## Calculated gap between filled and empty levels and defect formation energy for point defects in crystals that contain sulfur

This table gathers calculated gap between filled and empty levels and defect formation energy for 8 point defects in crystals that contain sulfur. The calculations were done in GPAW with PBE+D3(BJ).

| crystal | crystal structure | defect | gap between filled and empty levels (eV) | defect formation energy (eV) |
|---|---|---|---|---|
| WMoTe2S2 | P-6m2 | Mo-on-W antisite, cell of 24 atoms | 0.000 | -0.2 |
| W4Se3S5 | Cm | S-on-Se antisite (site 3 of 3), cell of 24 atoms | 0.864 | -0.6 |
| W2SeS3 | P-3m1 | W vacancy (next to 3 S and 3 Se), cell of 35 atoms | 0.000 | 5.3 |
| WMo3S8 | P-6m2 | W-on-Mo antisite (site 2 of 2), cell of 48 atoms | 0.763 | 0.1 |
| Mo2Se3S | P3m1 | Mo vacancy (next to 6 Se), cell of 23 atoms | 0.000 | 5.2 |
| WSeS | P3m1 | W vacancy (site 1 of 4), cell of 35 atoms | 0.000 | 5.4 |
| W3MoS8 | P-6m2 | S vacancy (site 1 of 4), cell of 47 atoms | 0.390 | 3.5 |
| In4Se3S | P3m1 | Se-on-S antisite, cell of 32 atoms | 0.450 | 0.2 |

On the whole, the gap between filled and empty levels goes down as the defect formation energy goes up: where the defect formation energy is higher, the gap between filled and empty levels tends to be smaller. The tendency does not hold everywhere. Compare the S vacancy in W3MoS8 and the Mo-on-W antisite in WMoTe2S2: the defect formation energy is 3.5 eV for the S vacancy in W3MoS8 and -0.2 eV for the Mo-on-W antisite in WMoTe2S2, while the gap between filled and empty levels is 0.390 eV for the S vacancy in W3MoS8 and 0.000 eV for the Mo-on-W antisite in WMoTe2S2, so the gap between filled and empty levels of the S vacancy in W3MoS8 is larger.